## Crystals of the CdI2 type: lattice parameter c and Grüneisen parameter

Below are 10 crystals of the CdI2 type. Their lattice parameter c and Grüneisen parameter come from calculations with PET-OMAD-S in UPET.

```
crystal  c (Å)  Grüneisen parameter at 300 K
V2C      4.500                          1.18
CaSi2    4.777                          1.14
CaGe2    4.868                          1.19
Ta2C     4.901                          1.52
SrGe2    5.072                          1.09
BaSi2    5.223                          1.02
BaGe2    5.283                          1.67
Ag2F     5.734                          2.22
IrRu2    6.566                          2.38
PtRu2    6.651                          2.30
```

In most cases, a larger lattice parameter c goes with a larger Grüneisen parameter. There may be exceptions. The trend does not hold for BaSi2 and V2C. BaSi2 has a lattice parameter c of 5.223 Å and V2C one of 4.500 Å. Still, the Grüneisen parameter of BaSi2 is smaller: 1.02 against 1.18. IrRu2 has the largest Grüneisen parameter in the table, at 2.38. BaSi2 has the smallest Grüneisen parameter, at 1.02.